## Calculated net spin moment per atom and Fermi velocity of crystals of the CsCl type

The table lists the net spin moment per atom and Fermi velocity of 9 crystals of the CsCl type, calculated with LDA in Quantum ESPRESSO. The crystal structures had been relaxed with PBEsol beforehand. Mean atomic masses are obtained from the formulas, independently of any calculation.

```
crystal,net moment per atom (μB),mean atomic mass (u),mean Fermi velocity (×10⁵ m/s)
MnFe,1.505,55.39,3.0
MnNi,2.131,56.82,3.4
MnCo,1.985,56.94,2.7
FeNi,1.714,57.27,2.6
CoNi,1.106,58.81,2.1
CoCu,0.724,61.24,3.2
MnRu,1.496,78.00,4.6
InCo,0.102,86.88,2.9
CoOs,0.645,124.58,3.0
```

Crystals with a higher mean atomic mass mostly have a smaller net spin moment per atom. An exception: MnCo, with a higher mean atomic mass than MnFe (56.94 u against 55.39 u), has a net spin moment per atom of 1.985 μB, which is larger than the 1.505 μB of MnFe. For the 4 crystals that contain manganese, the net spin moment per atom averages 1.779 μB, compared with 0.858 μB for all others. The net spin moment per atom ranges from 0.102 μB for InCo to 2.131 μB for MnNi.